Formation energy, bulk modulus and Young's modulus computed for crystals that contain arsenic

For 8 crystals that contain arsenic, the table reports the formation energy, bulk modulus and Young's modulus, computed at the PET-MAD-S 1.6 level in UPET.

| crystal | structure | formation energy (eV/atom) | bulk modulus (GPa) | Young's modulus (GPa) |
|---|---|---|---|---|
| Cu2AuAsSe4 | P-42m | -0.0758 | 65.3 | 42 |
| Ga2In3Sb4As | Cm | -0.2404 | 46.0 | 63 |
| GaIn4Sb3As2 | Imm2 | -0.2787 | 48.2 | 63 |
| Ga3AgAs2Te2 | P-4m2 | -0.3751 | 52.9 | 64 |
| Al2In2SbAs3 | C2 | -0.4152 | 58.0 | 76 |
| Ga3In3As2N4 | P3m1 | -0.0662 | 104.4 | 104 |
| BeGeAsP | I2_12_12_1 | -0.2773 | 75.7 | 135 |
| AlAuPt10AsP | Pmm2 | -0.3844 | 194.7 | 165 |

A higher bulk modulus goes, for most of the crystals, with a higher Young's modulus. Cu2AuAsSe4 and Ga3AgAs2Te2 run against the tendency: with a bulk modulus of 65.3 GPa against 52.9 GPa, Cu2AuAsSe4 has the higher bulk modulus, whereas its Young's modulus, 42 GPa against 64 GPa, is lower. The Young's modulus ranges from 42 GPa for Cu2AuAsSe4 to 165 GPa for AlAuPt10AsP.